The density, lattice parameter c, lattice parameter b and density of states near the Fermi level of 6 crystals of space group Pm that contain carbon are given below. These values come from calculations with rev-vdW-DF2 in CP2K.

```
crystal	density (g/cm³)	c (Å)	b (Å)	DOS within 0.2 eV of the Fermi level (states/eV per atom)
Si3Sn4C	5.14	8.7332	3.222	0.30
Si3Ge2SnC2	4.75	8.2484	3.161	0.27
TaSi3C4	4.26	7.1892	2.813	0.25
Si3Ge4C	4.16	6.5998	3.769	0.14
Si2GeC	3.55	6.1582	3.623	0.16
Si5C3	2.85	5.8993	3.196	0.13
```

For Si3Sn4C the density is 5.14 g/cm³, the highest value in the table. For Si5C3 it is 2.85 g/cm³, the lowest value. Every crystal keeps its place when we switch from sorting by the lattice parameter c to sorting by the density. The two orders agree completely.